This table covers 8 germanium vacancies. It shows outward shift of the neighbours and maximum shift of a host atom. Each value is a Tersoff result from LAMMPS.

| crystal | crystal structure | defect | mean outward shift of neighbours (Å) | max. shift of a host atom (Å) |
|---|---|---|---|---|
| SiGe2 | Pmn2_1 | Ge vacancy (next to 4 Si), cell of 23 atoms | -0.67 | 2.60 |
| SiGe4 | Imm2 | Ge vacancy (site 3 of 5), cell of 29 atoms | -0.50 | 1.16 |
| Si7Ge5 | Cm | Ge vacancy (site 2 of 5), cell of 35 atoms | -0.13 | 0.64 |
| SiGe | Pmma | Ge vacancy, cell of 31 atoms | -0.11 | 0.56 |
| Ge | P6_3/mmc | Ge vacancy (site 1 of 2), −3% biaxial strain in the (0001) plane, cell of 31 atoms | 0.07 | 0.11 |
| Si2Ge | C2/m | Ge vacancy (next to 3 Ge and 1 Si), cell of 71 atoms | 0.11 | 0.23 |
| Si3Ge7 | R3m | Ge vacancy (site 4 of 7), cell of 29 atoms | 0.11 | 0.18 |
| Si11Ge5 | Pm | Ge vacancy (site 2 of 5), cell of 31 atoms | 0.12 | 0.21 |

Crystals with a larger outward shift of the neighbours mostly have a smaller maximum shift of a host atom. The trend is not strict. The Ge vacancy in Si11Ge5 goes against this. Its outward shift of the neighbours is larger than that of the Ge vacancy in Ge, 0.12 Å against 0.07 Å. Yet its maximum shift of a host atom is larger: 0.21 Å against 0.11 Å.